Record of elastic constant C44, band gap, density of states near the Fermi level and elastic constant C12 for crystals that contain oxygen

The table below lists the elastic constant C44, band gap, density of states near the Fermi level and elastic constant C12 of 8 crystals that contain oxygen, all calculated with PBE in VASP 6.6.1.

```
crystal           structure  C44 (GPa)  band gap (eV)  DOS within 0.2 eV of the Fermi level (states/eV per atom)  C12 (GPa)
Hf2CO                  R-3m        112            0.0                                                       0.26     137.38
ZrSiO                P4/nmm         95            0.0                                                       0.18      97.36
YO                rock salt         58            0.0                                                       0.41      56.57
TiWO4                 I-4m2         57            0.0                                                       0.33     175.46
TiO                   Pm-3m         45            0.0                                                       0.87     168.91
Sr2MgBiO6             Fm-3m         44            0.0                                                       0.59      58.42
MoPbO3     cubic perovskite         34            0.0                                                       0.43     133.70
MnO                wurtzite         25            0.0                                                       0.08     111.78
```

Across these crystals, the density of states near the Fermi level showed no clear dependence on the elastic constant C12.